The table below collects the substitution energy and change in volume per atom for 10 point defects in crystals that contain selenium, computed with MACE-MPA-0+D3(BJ) in MACE.

```
crystal     crystal structure                      defect  substitution energy (eV)  change in volume (%)
Cu2ZnSnSe4              I-42m   C-doped, cell of 32 atoms                       3.4                  -3.9
Ga4SnSb2Se              I-42m   S-doped, cell of 32 atoms                      -0.8                  -1.6
TiSnSe4                  P3m1   V-doped, cell of 24 atoms                       1.5                  -0.8
WSeS                    P-3m1  Cl-doped, cell of 24 atoms                       0.1                   0.1
WMoSe2S2                 P3m1  Re-doped, cell of 24 atoms                       1.4                   0.6
WMoTeSe3                 P3m1  Ta-doped, cell of 24 atoms                      -0.7                   0.9
Sn2SeS3                  P3m1  Cl-doped, cell of 36 atoms                      -0.4                   1.1
Ga3Te2Se                 C2/m  Cd-doped, cell of 36 atoms                       0.2                   1.4
MoSe2                P6_3/mmc   Y-doped, cell of 24 atoms                      -0.2                   3.1
MoSeS                      Cm   I-doped, cell of 24 atoms                       1.2                   4.6
```

Of all the crystals here, I-doped MoSeS gives the largest change in volume per atom, 4.6 %, and C-doped Cu2ZnSnSe4 the smallest change in volume per atom, -3.9 %. As for change in volume per atom and substitution energy, I can't see a clear link between them in these numbers. Here's one grouping: 4 crystals that contain tin, with a mean change in volume per atom of -1.3 %, and the others, with a mean of 1.8 %.